**Density of states near the Fermi level and Fermi velocity for a set of crystals of the CdI2 type**

We used FLEUR with PBE to calculate the density of states near the Fermi level and Fermi velocity of 8 crystals of the CdI2 type. The table shows the values. We took the structures from earlier relaxations with rev-vdW-DF2. The column for mean atomic mass is derived from the formula alone.

```
crystal  mean atomic mass (u)  DOS within 0.2 eV of the Fermi level (states/eV per atom)  mean Fermi velocity (×10⁵ m/s)
GeSe2                      77                                                        0.3                            3.27
PdTe2                     121                                                        0.5                            6.87
TiTe2                     101                                                        0.5                            4.28
NiTe2                     105                                                        0.6                            5.85
FeCl2                      42                                                        0.8                            1.61
FeBr2                      72                                                        0.9                            1.38
FeI2                      103                                                        1.0                            1.11
FeTe2                     104                                                        1.1                            2.45
```

PdTe2 has the highest Fermi velocity, at 6.87 ×10⁵ m/s, and FeI2 the lowest, at 1.11 ×10⁵ m/s. Where the density of states near the Fermi level is higher, the Fermi velocity is usually lower. Compare NiTe2 and GeSe2. The density of states near the Fermi level is 0.6 states/eV per atom for NiTe2 and 0.3 states/eV per atom for GeSe2. The Fermi velocity of NiTe2, 5.85 ×10⁵ m/s, is nevertheless higher than that of GeSe2, 3.27 ×10⁵ m/s. A second deviation occurs for FeTe2 and FeBr2. Although the density of states near the Fermi level of FeTe2 is higher (1.1 states/eV per atom against 0.9 states/eV per atom), its Fermi velocity is higher (2.45 ×10⁵ m/s against 1.38 ×10⁵ m/s). In the series FeCl2 1.61 ×10⁵ m/s, FeBr2 1.38 ×10⁵ m/s, FeI2 1.11 ×10⁵ m/s, the Fermi velocity decreases at every step. For the 4 crystals that contain iron, the mean Fermi velocity is 1.64 ×10⁵ m/s, against 5.07 ×10⁵ m/s for the rest.